# Computed band gap and formation energy of crystals of space group P31m that contain nitrogen

Calculations with PBE in VASP supplied the band gap and formation energy of the 10 crystals of space group P31m that contain nitrogen shown in the table. Mean atomic masses in the table follow from the formulas and are not outputs of the calculations.

<table>
<tr><th>crystal</th><th>band gap (eV)</th><th>mean atomic mass (u)</th><th>formation energy (eV/atom)</th></tr>
<tr><td>Al3Ga2InN6</td><td>2.0</td><td>34.9</td><td>-0.8055</td></tr>
<tr><td>Al6P5N</td><td>1.5</td><td>27.6</td><td>-0.6798</td></tr>
<tr><td>Ga6PN5</td><td>1.2</td><td>43.3</td><td>-0.3557</td></tr>
<tr><td>B6As5N</td><td>0.9</td><td>37.8</td><td>0.0031</td></tr>
<tr><td>B6P5N</td><td>0.9</td><td>19.5</td><td>-0.3729</td></tr>
<tr><td>Al2In3BN6</td><td>0.8</td><td>41.1</td><td>-0.2939</td></tr>
<tr><td>Ga6P5N</td><td>0.6</td><td>48.9</td><td>-0.3583</td></tr>
<tr><td>Al5InP3N3</td><td>0.0</td><td>32.1</td><td>-0.4984</td></tr>
<tr><td>Ga6As3PN2</td><td>0.0</td><td>58.5</td><td>-0.1712</td></tr>
<tr><td>In6As3P2N</td><td>0.0</td><td>82.5</td><td>-0.1139</td></tr>
</table>

Where the formation energy is higher, the mean atomic mass is usually higher too. B6As5N has a higher formation energy than Ga6P5N (0.0031 eV/atom against -0.3583 eV/atom), yet its mean atomic mass is lower, at 37.8 u against 48.9 u. The formation energy follows no steady trend down the group in the series B6P5N -0.3729 eV/atom, Al6P5N -0.6798 eV/atom, Ga6P5N -0.3583 eV/atom.